**Computed formation energy and transverse speed of sound for crystals of space group P4/mmm**

Calculations with PET-MAD-S 1.6 in UPET gave the formation energy and transverse speed of sound listed here for 15 crystals of space group P4/mmm. Calculations of this kind do not tell whether every crystal here can be made. Some of them exist only on paper.

| crystal | formation energy (eV/atom) | transverse speed of sound (km/s) |
|---|---|---|
| NbMoC2 | -0.2798 | 3.855 |
| Al3CuRu2 | -0.6431 | 3.738 |
| Al5AgWMo | -0.0665 | 3.610 |
| GaBiN2 | 0.6693 | 3.010 |
| Li5GaTeN2 | -0.5760 | 2.849 |
| Al2SbAs | -0.0454 | 2.629 |
| In2Ru | -0.1836 | 2.579 |
| ZrHfSi2 | -0.6505 | 2.494 |
| TaNb2AlW4 | 0.0002 | 2.468 |
| InAuPd2 | -0.4560 | 1.874 |
| In2TeSe | -0.1590 | 1.727 |
| VAu3 | -0.0070 | 1.445 |
| LaSnPb2 | -0.5760 | 1.244 |
| RbCu4Te3 | -0.3137 | 1.202 |
| InAuSn2 | 0.1156 | 0.981 |

The transverse speed of sound ranged from 0.981 km/s for InAuSn2 to 3.855 km/s for NbMoC2. The formation energy and the transverse speed of sound did not appear to be related in any clear way here. The formation energy of Al3CuRu2 (-0.6431 eV/atom) was close to that of ZrHfSi2 (-0.6505 eV/atom), yet their transverse speed of sound differed clearly, 3.738 km/s against 2.494 km/s.